### Summary: change in volume per atom and distance to the site's neighbours of selenium-doped crystals

Using GPAW with r2SCAN, I calculated the change in volume per atom and distance to the site's neighbours of 14 selenium-doped crystals, and these are the values.

```
crystal,crystal structure,defect,change in volume (%),mean distance to neighbours (Å)
Pb3TeS2,P-3m1,"Se-doped, cell of 24 atoms",-1.331,3.1236
CdHgS2,R3m,"Se-doped, cell of 28 atoms",0.897,2.6464
AlN,zinc blende,"Se-doped, cell of 32 atoms",5.160,2.3285
Al2In2AsP3,Pm,"Se-doped, cell of 32 atoms",0.454,2.6251
BaBrF,P4/nmm,"Se-doped, cell of 24 atoms",0.567,3.4120
ZrSn3S8,R-3m,"Se-doped, cell of 24 atoms",0.942,2.6761
ZrOsP,P-62m,"Se-doped, cell of 27 atoms",1.198,2.6323
SiC,P6_3mc,"Se-doped, cell of 32 atoms",2.870,2.1211
B5As2P3,Imm2,"Se-doped, cell of 30 atoms",1.262,2.1207
Al4AsP3,Pm,"Se-doped, cell of 32 atoms",0.824,2.5477
CdGeP2,I-42d,"Se-doped, cell of 32 atoms",1.719,2.5230
HfB2,P6/mmm,"Se-doped, cell of 24 atoms",5.189,2.0810
BaAgAs,P6_3/mmc,"Se-doped, cell of 24 atoms",0.610,2.8293
Al2GaAs2P,Pm,"Se-doped, cell of 24 atoms",1.283,2.5544
```

In general, where the distance to the site's neighbours is larger, the change in volume per atom tends to be smaller. One exception is Se-doped ZrSn3S8: its distance to the site's neighbours is larger than that of Se-doped Al2In2AsP3 (2.6761 Å against 2.6251 Å), yet its change in volume per atom is larger (0.942 % against 0.454 %). At the top of the range in change in volume per atom is Se-doped HfB2 with 5.189 %, at the bottom Se-doped Pb3TeS2 with -1.331 %.